Young's modulus, elastic constant C33, elastic constant C44 and longitudinal speed of sound in a set of crystals that contain lanthanum

Using MACE 0.3.16 with MACE-MPA-0, we calculated the Young's modulus, elastic constant C33, elastic constant C44 and longitudinal speed of sound for 8 crystals that contain lanthanum. The table shows what came out.

| crystal | structure | Young's modulus (GPa) | C33 (GPa) | C44 (GPa) | longitudinal speed of sound (km/s) |
|---|---|---|---|---|---|
| LaMg2SbO6 | R-3 | 188 | 225.26 | 68 | 6.8 |
| La2GaNi8Cu | P-6m2 | 142 | 232.90 | 56 | 4.9 |
| LaYCr2O6 | R3 | 200 | 210.43 | 79 | 6.7 |
| La2AlBiO6 | R-3 | 100 | 194.17 | 28 | 5.0 |
| LaSc2S4Br | P4/mmm | 43 | 76.78 | 7 | 5.0 |
| LaTlS2 | R-3m | 51 | 55.23 | 18 | 3.4 |
| LaLuBiSb | R3m | 75 | 77.75 | 42 | 3.3 |
| La3Al2FeO9 | P4/mmm | 277 | 311.16 | 119 | 7.2 |

Of the crystals in the table, La3Al2FeO9 has the highest Young's modulus, at 277 GPa, and LaSc2S4Br has the lowest Young's modulus, at 43 GPa. The elastic constant C44 and the Young's modulus mostly rise together here.

LaLuBiSb and La2AlBiO6 go against this. Although LaLuBiSb has the higher elastic constant C44 of the two, 42 GPa against 28 GPa, its Young's modulus is lower, 75 GPa against 100 GPa. Among the crystals that contain oxygen, 4 in all, the mean Young's modulus is 191 GPa, while the remaining crystals average 78 GPa.

Calculations of this kind do not show whether all of these crystals can actually be made, and some of them exist only on paper.